# Results for crystals of two elements: volume per atom and density of states near the Fermi level

Each of the 12 crystals of two elements in the table has been treated with SG4 in VASP, and the volume per atom and density of states near the Fermi level given there are the results of these calculations.

\begin{tabular}{lrrr}
\hline
crystal & structure & volume per atom (Å³) & DOS within 0.2 eV of the Fermi level (states/eV per atom) \\
\hline
AlP & P6\_3/mmc & 19.18 & 0.2 \\
SiGe & Iba2 & 18.96 & 0.2 \\
Zr3N & R-3c & 17.71 & 0.8 \\
Zr3O & R-3c & 17.49 & 0.4 \\
Al3Ag & Pmmm & 16.32 & 0.3 \\
GaP & rock salt & 16.29 & 0.5 \\
Al7Ag & Cmmm & 16.26 & 0.3 \\
TiAl3 & Pmmm & 15.96 & 0.5 \\
Al2Ir & I4\_1/amd & 15.38 & 0.4 \\
Al2Co & I4\_1/amd & 13.63 & 0.6 \\
Rh2B & Pnnm & 11.72 & 0.9 \\
GeC & Iba2 & 11.29 & 0.0 \\
\hline
\end{tabular}

No clear relation between density of states near the Fermi level and volume per atom emerges from this table. Of the crystals listed, AlP has the largest volume per atom, at 19.18 Å³, and GeC the smallest, at 11.29 Å³.